# Results for crystals of space group Pmm2: mean nearest-neighbour distance and density

This section turns to 16 crystals of space group Pmm2, whose mean nearest-neighbour distance and density were computed with PET-OMat-S as implemented in UPET and are listed in the table that follows. The mean atomic mass listed in the table is not a result of the calculations but follows directly from the chemical formula.

```
crystal      mean nearest-neighbour distance (Å)  density (g/cm³)  mean atomic mass (u)
GeSnPbC                                   2.3931              7.0                 102.6
Co3IrMo4                                  2.6218             11.6                  94.1
Ta2Nb2AsP3                                2.5511              9.0                  89.4
AlIn3As4                                  2.5802              5.0                  83.9
Mn2FeNi4Pt                                2.5265             10.3                  74.4
Zr2TiTaSi4                                2.6681              6.4                  65.5
CoMoSiGe                                  2.5246              8.0                  63.9
Co11Rh                                    2.4607              9.3                  62.6
AlIn3P4                                   2.4779              4.1                  61.9
Co7IrSi4                                  2.3284              8.8                  59.8
FeCoNi                                    2.4736              8.7                  57.8
TiAlCu6                                   2.5583              7.5                  57.0
Nb3MoCN3                                  2.1801              8.1                  53.6
CoNiIrRuSi8                               2.3662              6.2                  53.0
Si5Ge2PbC4                                2.0737              5.0                  45.1
YScAlInN4                                 2.1979              5.7                  41.5
```

Of all the crystals listed, Zr2TiTaSi4 shows the largest mean nearest-neighbour distance (2.6681 Å), while the smallest mean nearest-neighbour distance belongs to Si5Ge2PbC4 (2.0737 Å). Looking across the table, the mean atomic mass is mostly higher where the mean nearest-neighbour distance is larger, even if this does not hold for every pair of crystals. The comparison between TiAlCu6 and GeSnPbC does not fit this picture. The mean nearest-neighbour distance of TiAlCu6 is 2.5583 Å, larger than the 2.3931 Å of GeSnPbC, but the mean atomic mass of TiAlCu6 is lower, at 57.0 u compared with 102.6 u. A close match in mean nearest-neighbour distance does not guarantee a similar mean atomic mass: AlIn3As4 and TiAlCu6, with 2.5802 Å and 2.5583 Å, have a mean atomic mass of 83.9 u and 57.0 u respectively.